## Table of films with (100) faces that contain silicon with surface energy, mean nearest-neighbour distance and density of states near the Fermi level

Below are 13 films with (100) faces that contain silicon. Their surface energy, mean nearest-neighbour distance and density of states near the Fermi level were calculated with PBEsol. The program was VASP 6.6.1.

```
crystal         crystal structure    film  surface energy (J/m²)  mean nearest-neighbour distance (Å)  DOS within 0.2 eV of the Fermi level (states/eV per atom)
CaSi(100)                    Cmcm   9.0 Å                    1.1                               2.7151                                                      0.547
NaAlSi(100)                P4/nmm  16.4 Å                    0.7                               2.7098                                                      0.096
NbSiAs(100)                P4/nmm  10.4 Å                    2.1                               2.5645                                                      0.406
CsFe2SiAs(100)               I4mm   5.5 Å                    0.9                               2.5491                                                      0.480
MoSi2(100)                 I4/mmm   8.0 Å                    2.9                               2.5449                                                      0.575
HfMoSi(100)                  Pnma   3.5 Å                    2.9                               2.5427                                                      0.899
NbWMoSi6(100)                Fmm2   4.6 Å                    2.3                               2.5156                                                      0.672
TiMoSi2(100)                 Imm2   7.7 Å                    2.3                               2.5135                                                      0.604
LuOs2Si2(100)              I4/mmm   4.1 Å                    2.6                               2.5073                                                      0.980
PdPtSi(100)                  C2/m  13.1 Å                    1.3                               2.4086                                                      0.279
Pd2SiGe(100)               Pmn2_1   5.1 Å                    1.4                               2.4084                                                      0.379
TiNiSi2(100)               Pmn2_1   7.6 Å                    1.6                               2.3786                                                      0.467
CoNiIrSi6(100)               I4mm   7.7 Å                    1.6                               2.3069                                                      0.314
```

Crystals with a higher density of states near the Fermi level mostly have a higher surface energy as well. The tendency does not hold for CsFe2SiAs(100) and CoNiIrSi6(100). The density of states near the Fermi level of CsFe2SiAs(100) is 0.480 states/eV per atom, that of CoNiIrSi6(100) is 0.314 states/eV per atom. The surface energy of CsFe2SiAs(100) is 0.9 J/m², that of CoNiIrSi6(100) is 1.6 J/m², so it is lower for CsFe2SiAs(100). The highest density of states near the Fermi level in the table belongs to LuOs2Si2(100), at 0.980 states/eV per atom. The lowest belongs to NaAlSi(100), at 0.096 states/eV per atom.